Calculations with PBE in the unnamed plane-wave code gave the volume per atom, density and net spin moment per atom of the 10 crystals of space group Cmcm listed here. Calculations with PBE usually give slightly larger volumes than measured, and hence slightly lower densities.

| crystal | volume per atom (Å³) | density (g/cm³) | net moment per atom (μB) |
|---|---|---|---|
| RbKNiO2 | 22.3 | 3.209 | 0.400 |
| Na2FeO4 | 14.2 | 2.768 | 0.286 |
| FeNi6Pt | 11.7 | 10.697 | 0.887 |
| NiAgO2 | 11.7 | 7.062 | 0.000 |
| CoSO4 | 11.6 | 3.686 | 0.500 |
| Cr4O5 | 10.0 | 5.313 | 1.476 |
| Fe2PtB3 | 8.9 | 10.515 | 0.218 |
| MnB | 8.3 | 6.566 | 0.871 |
| FeB | 8.0 | 6.916 | 0.682 |
| Fe2NiB3 | 7.9 | 7.072 | 0.235 |

The density and the net spin moment per atom showed no evident connection among these crystals. For FeNi6Pt the density came to 10.697 g/cm³ and for Fe2PtB3 to 10.515 g/cm³, almost the same, yet the net spin moment per atom was 0.887 μB for FeNi6Pt and 0.218 μB for Fe2PtB3. The net spin moment per atom ranged from 0.000 μB for NiAgO2 to 1.476 μB for Cr4O5.